We ran MACE-MPA-0 calculations in MACE for 17 crystals of two elements. The table shows the resulting elastic constant C12 and elastic constant C11.

```
crystal	C12 (GPa)	C11 (GPa)
LiIn (CsCl type)	21.7	39.9
CdSe (rock salt)	36.9	97.0
Si3Sb4 (Fd-3m)	43.0	59.6
ScCu (CsCl type)	53.7	130.6
Ga4Fe (Im-3m)	55.0	166.6
MgPd (CsCl type)	76.7	109.0
ScN (rock salt)	94.1	384.1
BSb (zinc blende)	109.7	198.6
Co5Cu (P-3m1)	132.3	343.4
Co3Ag (Cu3Au type)	139.9	222.4
Fe3Au (Cu3Au type)	141.8	207.2
PdIr (P4/mmm)	154.8	444.1
Co3Ag (I4/mmm)	159.5	197.3
Ta3Mo5 (Im-3m)	180.7	494.6
Rh3Mo (Cu3Au type)	204.9	472.0
NbC (WC type)	271.8	469.3
AlRu3 (Fm-3m)	293.5	259.3
```

- The highest elastic constant C11 in the table belongs to Ta3Mo5, at 494.6 GPa. The lowest belongs to LiIn, at 39.9 GPa.
- The elastic constant C12 tends to follow the elastic constant C11. Higher values of one mostly come with higher values of the other.
- The tendency does not hold for ScN compared with Co3Ag (I4/mmm). ScN has the higher elastic constant C11, 384.1 GPa against 197.3 GPa. Its elastic constant C12 of 94.1 GPa is still lower than the 159.5 GPa of Co3Ag (I4/mmm).